The transverse speed of sound and lattice parameter a of the 11 crystals of the CsCl type in the following table are calculated values, obtained with PET-OMat-S as implemented in UPET.

| crystal | transverse speed of sound (km/s) | a (Å) |
|---|---|---|
| LaCd | 1.2 | 3.94 |
| CaTl | 1.2 | 3.91 |
| ZrNi | 1.6 | 3.21 |
| ScAg | 1.9 | 3.44 |
| InCo | 2.2 | 3.12 |
| GaCo | 2.6 | 2.88 |
| AlPd | 2.6 | 3.08 |
| MoSi | 2.9 | 3.04 |
| ScRh | 3.0 | 3.23 |
| TiRu | 3.6 | 3.08 |
| AlCo | 4.1 | 2.85 |

The transverse speed of sound decreases step by step along the series AlCo 4.1 km/s, GaCo 2.6 km/s, InCo 2.2 km/s. There is a general tendency for the lattice parameter a to be smaller in crystals whose transverse speed of sound is higher. This is not without exceptions. ScRh, whose transverse speed of sound of 3.0 km/s is higher than that of GaCo (2.6 km/s), has a lattice parameter a of 3.23 Å, which is larger than the 2.88 Å of GaCo.